## Calculated maximum atomic spin moment and gap between filled and empty levels for nitrogen interstitials

With PBE in SIESTA 5.4.2, the maximum atomic spin moment and gap between filled and empty levels were calculated for 10 nitrogen interstitials. The results are listed in the table. A separate method, PBEsol, was used earlier to relax the structures.

| crystal | crystal structure | defect | max. spin moment of an atom (μB) | gap between filled and empty levels (eV) |
|---|---|---|---|---|
| BN | wurtzite | N interstitial, cell of 37 atoms | 0.5 | 0.000 |
| Ge3N4 | P6_3/m | N interstitial, cell of 29 atoms | 0.4 | 0.412 |
| Hf2SN2 | Immm | N interstitial, cell of 26 atoms | 0.4 | 0.411 |
| Si3N4 | P6_3/m | N interstitial, cell of 29 atoms | 0.4 | 0.687 |
| Hf3Ge3N8 | R3 | N interstitial, cell of 29 atoms | 0.4 | 0.392 |
| GaN | R-3m | N interstitial, cell of 29 atoms | 0.3 | 0.000 |
| ScAlIn2N4 | C2/m | N interstitial, cell of 33 atoms | 0.3 | 0.577 |
| RbC2N3 | Pbcm | N interstitial, cell of 25 atoms | 0.3 | 0.832 |
| ScAlN2 | P4/mmm | N interstitial, cell of 33 atoms | 0.3 | 0.000 |
| Hf3N4 | I-43d | N interstitial, cell of 29 atoms | 0.2 | 0.000 |

In this table, no clear relation is seen between gap between filled and empty levels and maximum atomic spin moment.